### Overview of formation energy and basal-plane lattice thermal conductivity at 300 K in crystals of three elements

The values of formation energy and basal-plane lattice thermal conductivity at 300 K shown here for 10 crystals of three elements come from PET-OMat-S+D3(BJ) calculations carried out in UPET 0.3.1.

```
crystal  structure  formation energy (eV/atom)  basal-plane lattice thermal conductivity at 300 K (W/(m K))
CdPbAs2      I-42d                      0.1212                                                          3.6
GaInP2        P3m1                     −0.2554                                                         41.6
Ga5InN6       P3m1                     −0.4810                                                        101.8
InAlN2        R-3m                     −0.5049                                                          9.0
Mg2PI         R-3m                     −0.8951                                                          3.0
ScInN2        R-3m                     −0.9743                                                         10.9
MgZn2S3        R3m                     −1.0705                                                         17.1
Ca2PI         R-3m                     −1.5840                                                          3.7
ScAlN2        P3m1                     −1.5852                                                         73.5
Sr2PI         R-3m                     −1.5913                                                          2.7
```

Of all the entries, Ga5InN6 comes out with the highest basal-plane lattice thermal conductivity at 300 K (101.8 W/(m K)) and Sr2PI with the lowest basal-plane lattice thermal conductivity at 300 K (2.7 W/(m K)). There is no clear trend linking the formation energy to the basal-plane lattice thermal conductivity at 300 K in this set.